For 7 crystals of space group Amm2 that contain oxygen, the band gap and effective electron mass were calculated with r2SCAN using GPAW, and the results are collected below. The structures had been relaxed with PBE before these calculations. The mean atomic mass is taken from the formulas. It is not an output of the calculations.

```
crystal	band gap (eV)	mean atomic mass (u)	electron mass (mₑ)
Li8TiGeO8	5.057	16.9	1.1
Li8GePbO8	2.366	25.7	0.7
MgZn3O4	1.697	35.6	0.3
CaZn3O4	1.632	37.5	0.3
Zn3CdO4	0.704	46.6	0.2
Ba3Ti2PbO9	1.571	57.3	0.6
Sr2Bi2BrClO4	3.720	77.3	0.7
```

A larger band gap mostly goes with a larger effective electron mass, though not in every case. The trend does not hold for MgZn3O4 and Ba3Ti2PbO9, among others: MgZn3O4 has the larger band gap of the two (1.697 eV against 1.571 eV) but a smaller effective electron mass (0.3 mₑ against 0.6 mₑ). Averaged over the 3 crystals that contain zinc, the band gap is 1.344 eV, against 3.179 eV for the rest.